The table lists the densities of states near the Fermi level of 6 crystals of three elements, calculated with MS2 in GPAW 26.7.0. These calculations use structures that had already been relaxed with LDA. The mean atomic mass in the table is fixed by the formula of each crystal, so no calculation is needed for it.

| crystal | DOS within 0.2 eV of the Fermi level (states/eV per atom) | mean atomic mass (u) |
|---|---|---|
| Si4GeC (Imm2) | 0.02 | 32.8 |
| Tl2BiSb (P-4m2) | 0.15 | 184.9 |
| NbAlRu2 (P4/mmm) | 0.28 | 80.5 |
| LiGaNi (P-62m) | 0.35 | 45.1 |
| GaInTe2 (R-3m) | 0.40 | 109.9 |
| TiGaNi (P-62m) | 0.51 | 58.8 |

No clear connection between the density of states near the Fermi level and the mean atomic mass can be read from this table. Averaged over the 3 crystals that contain gallium, the density of states near the Fermi level comes to 0.42 states/eV per atom, compared with 0.15 states/eV per atom for the rest. The density of states near the Fermi level ranges from 0.02 states/eV per atom for Si4GeC to 0.51 states/eV per atom for TiGaNi.